Computed density of states near the Fermi level and defect formation energy in point defects in crystals that contain scandium

This table gives calculated values of the density of states near the Fermi level and defect formation energy for 17 point defects in crystals that contain scandium. The calculations used PBEsol as implemented in VASP.

```json
[
  {"crystal": "ScRu", "crystal structure": "R-3m", "defect": "Ru-on-Sc antisite, +2% biaxial strain in the (111) plane, cell of 32 atoms", "DOS within 0.4 eV of the Fermi level (states/eV per atom)": 0.8, "defect formation energy (eV)": 2.43},
  {"crystal": "YSc2N3", "crystal structure": "P-3m1", "defect": "H interstitial, cell of 25 atoms", "DOS within 0.4 eV of the Fermi level (states/eV per atom)": 0.1, "defect formation energy (eV)": 0.49},
  {"crystal": "ScRuP", "crystal structure": "P-62m", "defect": "P-on-Ru antisite, cell of 27 atoms", "DOS within 0.4 eV of the Fermi level (states/eV per atom)": 0.4, "defect formation energy (eV)": 1.32},
  {"crystal": "ScZn", "crystal structure": "CsCl type", "defect": "Zn vacancy, cell of 31 atoms", "DOS within 0.4 eV of the Fermi level (states/eV per atom)": 0.9, "defect formation energy (eV)": 0.91},
  {"crystal": "ScAs", "crystal structure": "rock salt", "defect": "As interstitial, cell of 33 atoms", "DOS within 0.4 eV of the Fermi level (states/eV per atom)": 0.3, "defect formation energy (eV)": 4.09},
  {"crystal": "ScTaC2", "crystal structure": "P6_3/mmc", "defect": "C vacancy, cell of 31 atoms", "DOS within 0.4 eV of the Fermi level (states/eV per atom)": 0.3, "defect formation energy (eV)": 0.43},
  {"crystal": "CsScBr2Cl", "crystal structure": "Cmmm", "defect": "Sc vacancy, +2.25% biaxial strain in the (110) plane, cell of 29 atoms", "DOS within 0.4 eV of the Fermi level (states/eV per atom)": 0.4, "defect formation energy (eV)": -0.81},
  {"crystal": "ScAlInAs3", "crystal structure": "P3m1", "defect": "Al-on-As antisite (next to 3 In and 3 Sc), cell of 24 atoms", "DOS within 0.4 eV of the Fermi level (states/eV per atom)": 0.3, "defect formation energy (eV)": 2.01},
  {"crystal": "YSc", "crystal structure": "WC type", "defect": "Y-on-Sc antisite, −2.4% biaxial strain in the (0001) plane, cell of 36 atoms", "DOS within 0.4 eV of the Fermi level (states/eV per atom)": 1.7, "defect formation energy (eV)": 0.11},
  {"crystal": "ScIrAs", "crystal structure": "P-62m", "defect": "N interstitial, cell of 28 atoms", "DOS within 0.4 eV of the Fermi level (states/eV per atom)": 0.4, "defect formation energy (eV)": 0.18},
  {"crystal": "Sc2ZrAs2Se2", "crystal structure": "Pmmm", "defect": "Se interstitial, cell of 29 atoms", "DOS within 0.4 eV of the Fermi level (states/eV per atom)": 0.3, "defect formation energy (eV)": -0.10},
  {"crystal": "ScP", "crystal structure": "rock salt", "defect": "Sc interstitial, cell of 33 atoms", "DOS within 0.4 eV of the Fermi level (states/eV per atom)": 0.2, "defect formation energy (eV)": 6.48},
  {"crystal": "GdScFe4", "crystal structure": "F-43m", "defect": "Gd vacancy, cell of 23 atoms", "DOS within 0.4 eV of the Fermi level (states/eV per atom)": 1.1, "defect formation energy (eV)": 2.82},
  {"crystal": "Sc2Ta2Al3", "crystal structure": "P6/mmm", "defect": "Ta-on-Sc antisite, cell of 28 atoms", "DOS within 0.4 eV of the Fermi level (states/eV per atom)": 0.6, "defect formation energy (eV)": 0.51},
  {"crystal": "ScTiH4", "crystal structure": "R-3m", "defect": "Ti vacancy, cell of 23 atoms", "DOS within 0.4 eV of the Fermi level (states/eV per atom)": 0.3, "defect formation energy (eV)": 3.15},
  {"crystal": "Sc2CO", "crystal structure": "R-3m", "defect": "O vacancy, cell of 27 atoms", "DOS within 0.4 eV of the Fermi level (states/eV per atom)": 0.2, "defect formation energy (eV)": 6.51},
  {"crystal": "ScNi2", "crystal structure": "cubic Laves", "defect": "Ni vacancy, cell of 23 atoms", "DOS within 0.4 eV of the Fermi level (states/eV per atom)": 0.8, "defect formation energy (eV)": 2.30}
]
```

The defect formation energy does not follow the density of states near the Fermi level in any clear way for these crystals. The highest defect formation energy in the table belongs to the O vacancy in Sc2CO (6.51 eV), the lowest to the Sc vacancy in CsScBr2Cl (-0.81 eV).